**Crystals of space group R3: Poisson's ratio, elastic constant C13 and bulk modulus**

The table gives calculated Poisson's ratio, elastic constant C13 and bulk modulus for 7 crystals of space group R3. The calculations were done in the chgnet package at the CHGNet 0.3.0 level.

```
crystal,Poisson's ratio,C13 (GPa),bulk modulus (GPa)
Li2NbVO6,0.26,49.8,78.7
Fe2RuBiO6,0.36,75.5,96.8
LaScFeBiO6,0.30,64.5,98.7
Fe3TeO6,0.39,82.1,110.3
Sc2TiBiO6,0.37,97.9,125.0
Ti2FeNiO6,0.35,92.5,134.6
VIr3O6,0.40,164.5,183.4
```

Looking at the elastic constant C13, the two ends are VIr3O6 (164.5 GPa) and Li2NbVO6 (49.8 GPa). Most of the time, the crystals whose bulk modulus is higher are also the ones whose elastic constant C13 is higher. This does not hold for LaScFeBiO6 and Fe2RuBiO6, though: the bulk modulus of LaScFeBiO6 is higher (98.7 GPa compared with 96.8 GPa), yet its elastic constant C13 is lower than that of Fe2RuBiO6 (64.5 GPa compared with 75.5 GPa).